### Computed volume per atom and density across crystals that contain gallium

The table below lists the volume per atom and density of 9 crystals that contain gallium, all calculated with CHGNet 0.3.0 in the chgnet package.

| crystal | structure | volume per atom (Å³) | density (g/cm³) |
|---|---|---|---|
| Al4GaAs2P3 | Imm2 | 21.8 | 3.203 |
| K2GaAgF6 | Fm-3m | 16.4 | 3.755 |
| AlGaIn2P4 | Cm | 23.1 | 4.050 |
| Al2Ga4P3N3 | P3m1 | 15.6 | 4.161 |
| Ga2PN | P3m1 | 16.2 | 4.724 |
| Ga4As3P | P-43m | 22.9 | 4.849 |
| AlGa2Sb3 | I-4m2 | 29.8 | 4.933 |
| Ga4As3N | P-43m | 20.6 | 5.226 |
| ScGaIn2N4 | P3m1 | 14.7 | 5.662 |

ScGaIn2N4 has the highest density in the table at 5.662 g/cm³, while Al4GaAs2P3 has the lowest at 3.203 g/cm³. In this table the density and the volume per atom show no clear relation to each other. The relation used here is that density is the mean atomic mass per atom divided by the volume per atom, with u and Å³ giving g/cm³ after multiplying by 1.6605. Despite a very similar density, 4.849 g/cm³ and 4.933 g/cm³, the volume per atom of Ga4As3P (22.9 Å³) is clearly different from that of AlGa2Sb3 (29.8 Å³). The 4 crystals that contain nitrogen have a mean density of 4.943 g/cm³, against 4.158 g/cm³ for the rest.

As with any calculation of this kind, it remains open whether all of these crystals can be made, and some of them exist only on paper.